Vanadium-doped crystals: change in volume per atom, substitution energy and distance to the site's neighbours

Below you will find 13 vanadium-doped crystals, each with its change in volume per atom, substitution energy and distance to the site's neighbours as calculated in UPET 0.3.1 with PET-OMAD-S.

```
crystal,crystal structure,defect,change in volume (%),substitution energy (eV),mean distance to neighbours (Å)
Sr2TiPbO6,P4mm,"V-doped, cell of 40 atoms",-0.5,1.7,1.65
HfW2,cubic Laves,"V-doped, cell of 24 atoms",-1.2,1.7,3.13
W3MoO12,P4,"V-doped, cell of 32 atoms",-0.9,1.6,1.83
ZrB2,P6/mmm,"V-doped, cell of 24 atoms",-2.8,1.5,2.46
ZrHfMo4,F-43m,"V-doped, cell of 24 atoms",-1.5,1.5,3.10
Hf2TiC3,Cmmm,"V-doped, cell of 24 atoms",-1.0,1.0,2.21
Ti3Ta3Si2C4,P3m1,"V-doped, cell of 48 atoms",-0.8,0.6,2.16
TiTaWC3,I4mm,"V-doped, cell of 30 atoms",-1.4,0.4,2.13
Ta2C,CdI2 type,"V-doped, cell of 27 atoms",-1.0,0.4,2.09
Ta2NbAl9,Fmmm,"V-doped, cell of 36 atoms",-0.8,0.2,2.77
ReMoO6,P4mm,"V-doped, cell of 32 atoms",-0.8,-0.3,1.88
TiMoC2,R-3m,"V-doped, cell of 28 atoms",-1.0,-1.0,2.11
MoN,P6_3mc,"V-doped, cell of 32 atoms",-0.8,-1.3,2.11
```

There is no clear pattern linking the substitution energy to the change in volume per atom in these data. The defects are neutral, and their energies refer to atoms exchanged with the pure elements.